**Crystals that contain chlorine: calculated band gaps**

Below are calculated values of the band gaps for 8 crystals that contain chlorine, obtained with HSE06@PBE in GPAW. We took structures that had already been relaxed with PBEsol. The mean atomic mass needs no calculation, as it follows from the formula alone.

| crystal | structure | band gap (eV) | mean atomic mass (u) |
|---|---|---|---|
| CsHClF | Ima2 | 6.636 | 47 |
| MgCdCl4 | I-4 | 5.456 | 46 |
| Na3BrCl2 | P-3m1 | 5.452 | 37 |
| RbGeCl3 | P2_1/m | 4.512 | 53 |
| Rb2SnBrCl5 | I4mm | 3.324 | 61 |
| BaSrNCl | R3m | 2.567 | 69 |
| CsRbAl2BrCl5 | Imm2 | 2.312 | 53 |
| Cs2Pb2Br3Cl3 | P-4m2 | 2.194 | 103 |

The largest band gap in the table belongs to CsHClF, at 6.636 eV, while Cs2Pb2Br3Cl3 has the smallest, at 2.194 eV. There is a general tendency for the band gap to be smaller where the mean atomic mass is higher. CsHClF and Na3BrCl2 go against this tendency: with a mean atomic mass of 47 u, CsHClF exceeds Na3BrCl2 (37 u) in this respect, yet its band gap, 6.636 eV, is larger than that of Na3BrCl2, 5.452 eV.